Computed band gaps for crystals of space group Cm that contain arsenic

For 18 crystals of space group Cm that contain arsenic, the band gaps were calculated with PBE using CP2K 2026.2 and are given below. The geometries were taken from an earlier relaxation with PBEsol. The mean atomic mass is derived from the composition and does not depend on the calculations.

```
crystal         mean atomic mass (u)  band gap (eV)
Ta3NbV2AsP5                    80.62          0.000
Ba3Pd6Sb2AsP3                  97.46          0.000
AlGa2InBi3As                  122.89          0.000
AlIn3SbAsP2                    78.76          0.000
Ga5Sb4As                       91.06          0.000
GaIn2As3                       87.35          0.000
GaIn2As2P                      80.03          0.155
Al5Sb4As                       69.69          0.477
Al5In3Sb2As2P4                 62.29          0.583
AlIn2As2P                      72.91          0.677
Al7InSb2As2P4                  51.31          0.695
GaAlAs2                        61.64          0.946
Al2Ga3InAs4P2                  61.63          0.988
Al2Ga2As3P                     56.14          1.048
Al5AsP4                        33.37          1.320
Al4Ga3As5P2                    53.83          1.453
Al4AsP3                        34.47          1.513
Al7As3P4                       38.40          1.519
```

A mean band gap of 0.863 eV is found for the 13 crystals that contain aluminium, against 0.031 eV for the remaining ones. Crystals with a higher mean atomic mass mostly have a smaller band gap. Al2Ga3InAs4P2 does not follow this tendency: its mean atomic mass is higher than that of Al7InSb2As2P4 (61.63 u compared with 51.31 u), yet its band gap is larger (0.988 eV compared with 0.695 eV). The calculations leave open whether all of these crystals can be made. Some of them have only been proposed on paper.